For each of 12 films that contain barium, the electron affinity and band gap were calculated with r2SCAN in VASP 6.6.1 and entered in the table below. Before these calculations, all structures were relaxed with PBE.

| crystal | crystal structure | film | electron affinity (eV) | band gap (eV) |
|---|---|---|---|---|
| BaZnPF(100) | P4/nmm | 8.3 Å | 2.421 | 1.51 |
| Ba2PbO4(001) | I4/mmm | 20.1 Å | 2.699 | 1.46 |
| BaMgC2O6(11-20) | R-3m | 5.1 Å | 2.108 | 4.62 |
| BaSe(110) | rock salt | 18.9 Å | 2.055 | 2.00 |
| Ba2Sr3O5(001) | – | 13 Å, Ba at the surface | 0.702 | 1.62 |
| Ba2YTaO6(110) | Fm-3m | 6.0 Å | 2.508 | 2.65 |
| BaF2(111) | fluorite | 18.0 Å | 0.747 | 6.85 |
| BaRu2As2(101) | I4/mmm | 4.0 Å | 4.149 | 0.17 |
| BaI2(010) | Pnma | 10.9 Å | 2.389 | 4.60 |
| BaSeS(010) | Cc | 9.8 Å | 3.001 | 1.54 |
| BaAgO2(001) | – | 9 Å, Ba at the surface | 3.344 | 0.96 |
| Ba2TiO4(001) | I4/mmm | 20.2 Å | 1.146 | 2.17 |

Sorting the table by band gap shows the electron affinity decreasing for the most part. BaMgC2O6(11-20) and Ba2Sr3O5(001) do not fit the pattern. With 4.62 eV, BaMgC2O6(11-20) has a larger band gap than Ba2Sr3O5(001) with 1.62 eV, yet the electron affinity of BaMgC2O6(11-20) (2.108 eV) is larger than that of Ba2Sr3O5(001) (0.702 eV). The electron affinity ranges from 0.702 eV for Ba2Sr3O5(001) to 4.149 eV for BaRu2As2(101).